**Values of defect formation energy, maximum shift of a host atom and outward shift of the neighbours for point defects in crystals that contain cobalt**

We calculated the defect formation energy, maximum shift of a host atom and outward shift of the neighbours of 10 point defects in crystals that contain cobalt with PBEsol, using the unnamed plane-wave code, and collected the results in this table.

| crystal | crystal structure | defect | defect formation energy (eV) | max. shift of a host atom (Å) | mean outward shift of neighbours (Å) |
|---|---|---|---|---|---|
| Li4Co3OF8 | Cm | Li vacancy (site 4 of 4), cell of 47 atoms | 3.2 | 0.222 | 0.1 |
| CoAg | R-3m | Co vacancy, cell of 31 atoms | 0.6 | 0.201 | 0.0 |
| Ta4Co3 | P6/mmm | Ta vacancy (15-fold site), cell of 27 atoms | 3.4 | 0.135 | 0.0 |
| Ga5Fe3Co8 | R-3m | Ga-on-Fe antisite (site 1 of 2), cell of 48 atoms | −0.2 | 0.021 | 0.0 |
| Co2SiGe | P2_1 | Co-on-Si antisite (next to 7 Co, 3 Ge and 3 Si), cell of 32 atoms | 2.1 | 0.158 | 0.0 |
| Co3Ir | P-6m2 | Co vacancy (next to 9 Co and 3 Ir), cell of 35 atoms | 2.0 | 0.040 | 0.0 |
| Co9Ge4B2 | I-42m | B vacancy, cell of 29 atoms | 2.2 | 0.055 | 0.0 |
| Co3IrSi4 | R3 | Co vacancy, cell of 31 atoms | 1.4 | 0.100 | 0.0 |
| Ti3Co3SiGe2 | P-6 | Co-on-Ti antisite, cell of 27 atoms | 1.7 | 0.164 | 0.0 |
| TiAl5Co | P4/mmm | Co-on-Al antisite (11-fold site), cell of 28 atoms | 0.5 | 0.328 | −0.1 |

Knowing the maximum shift of a host atom of a crystal here doesn't tell you much about its outward shift of the neighbours. The largest maximum shift of a host atom in the table belongs to the Co-on-Al antisite in TiAl5Co, at 0.328 Å, and the smallest maximum shift of a host atom belongs to the Ga-on-Fe antisite in Ga5Fe3Co8, at 0.021 Å.

The defect energies are for neutral defects, with atoms taken from or given to the pure elements.